# Calculated density of states near the Fermi level and Fermi velocity for crystals that contain platinum

Below you'll find density of states near the Fermi level and Fermi velocity of 7 crystals that contain platinum, as calculated with PBE in GPAW. Before these runs, all structures were relaxed with r2SCAN. Mean atomic masses are taken from the formulas rather than calculated.

```
crystal	structure	DOS within 0.2 eV of the Fermi level (states/eV per atom)	mean atomic mass (u)	mean Fermi velocity (×10⁵ m/s)
TiCuPtW	P4mm	1.019	122.58	2.1
HfPt	Cmcm	0.470	186.79	4.2
CuPt	R-3m	0.428	129.31	7.4
PtSi	zinc blende	0.407	111.58	9.6
PtSi	NiAs type	0.364	111.58	8.9
PtSi	CsCl type	0.328	111.58	9.8
PtSi	wurtzite	0.328	111.58	9.3
```

Of all entries, PtSi (CsCl type) shows the highest Fermi velocity, 9.8 ×10⁵ m/s, and TiCuPtW the lowest, 2.1 ×10⁵ m/s. In general, a higher density of states near the Fermi level goes with a lower Fermi velocity in this table. Compare PtSi (zinc blende) with PtSi (NiAs type): PtSi (zinc blende) has the higher density of states near the Fermi level, 0.407 states/eV per atom against 0.364 states/eV per atom, while its Fermi velocity of 9.6 ×10⁵ m/s is higher than the 8.9 ×10⁵ m/s of PtSi (NiAs type). Mean Fermi velocity: 9.4 ×10⁵ m/s for the 4 crystals that contain silicon, 4.6 ×10⁵ m/s for all the others.